**Calculated mean nearest-neighbour distance, density and minimum optical phonon frequency, crystals of space group Immm**

Calculated values of mean nearest-neighbour distance, density and minimum optical phonon frequency for 10 crystals of space group Immm are given below. All runs used PBE in SIESTA 5.4.2.

| crystal | mean nearest-neighbour distance (Å) | density (g/cm³) | min. optical phonon at Γ (cm⁻¹) |
|---|---|---|---|
| SiSn3O8 | 1.933 | 6.095 | 101 |
| Ba3LaPb2 | 3.569 | 6.111 | 31 |
| VPt2 | 2.702 | 16.609 | 98 |
| Pt2W | 2.749 | 20.529 | 103 |
| Ba3LaBi2 | 3.608 | 6.259 | 39 |
| Sc2BiN3 | 2.256 | 6.964 | −69 |
| Sc2InN3 | 2.247 | 5.631 | 133 |
| Y2InN3 | 2.418 | 6.446 | 99 |
| K2ZnO2 | 2.299 | 3.206 | −137 |
| K2MgO2 | 2.305 | 2.368 | 81 |

In this table, knowing the minimum optical phonon frequency of a crystal said little about its mean nearest-neighbour distance.

Compared with measurement, PBE usually gives slightly larger volumes and thus slightly smaller densities. Where the table gave a negative phonon frequency, that frequency was imaginary, and the structure was therefore not stable in this form.